### Table of electron affinity and band gap for films that contain arsenic

The table contains 19 films that contain arsenic together with their electron affinity and band gap, which were calculated with LDA in CP2K.

```
crystal          crystal structure                   film  electron affinity (eV)  band gap (eV)
Al2GaAs2P(010)                Imm2                  5.9 Å                     5.0          0.388
BAs(110)               zinc blende                  6.8 Å                     4.9          0.456
GaTlAsP(11-20)                 R3m                  6.2 Å                     4.8          0.381
Al3AsP2(100)                Pmn2_1                  9.9 Å                     4.8          0.885
In3As2P(100)                    C2                 18.9 Å                     4.5          0.497
AlInAs2(11-20)                P3m1                  6.2 Å                     4.5          0.862
CdGeAs2(110)                 I-42d                 12.6 Å                     4.4          0.616
AlBBiAs(11-20)                 R3m                  7.9 Å                     4.3          0.535
AlGa2As3(010)                 Imm2                 12.1 Å                     4.3          0.835
Ga3AsN2(010)                Cmc2_1                  8.9 Å                     4.2          1.217
Ga3As2P(010)                  Imm2                 11.8 Å                     4.2          0.869
Hg2AsI(11-20)                  R3m                  8.9 Å                     4.1          1.193
AlGaSbAs(11-20)               P3m1                  8.3 Å                     4.1          1.044
GaIn2As3(100)                 Imm2                  8.4 Å                     4.0          0.936
AlIn3As4(010)                   Cm                  8.4 Å                     4.0          1.092
Al5SbAs2P2(010)               Imm2                  4.0 Å                     3.8          1.293
In2AsP(11-20)                 P3m1                  4.2 Å                     3.8          1.784
NaYAsBr(11-20)                 R3m                  8.2 Å                     2.9          1.487
NaAsHF5(001)                     –  8 Å, H at the surface                     2.5          5.542
```

The band gap ranged from 0.381 eV for GaTlAsP(11-20) to 5.542 eV for NaAsHF5(001). Crystals with a larger band gap tended to have a smaller electron affinity. The trend was broken by Al3AsP2(100) and AlBBiAs(11-20): although the band gap of Al3AsP2(100) (0.885 eV) was larger than that of AlBBiAs(11-20) (0.535 eV), its electron affinity (4.8 eV) was larger than that of AlBBiAs(11-20) (4.3 eV).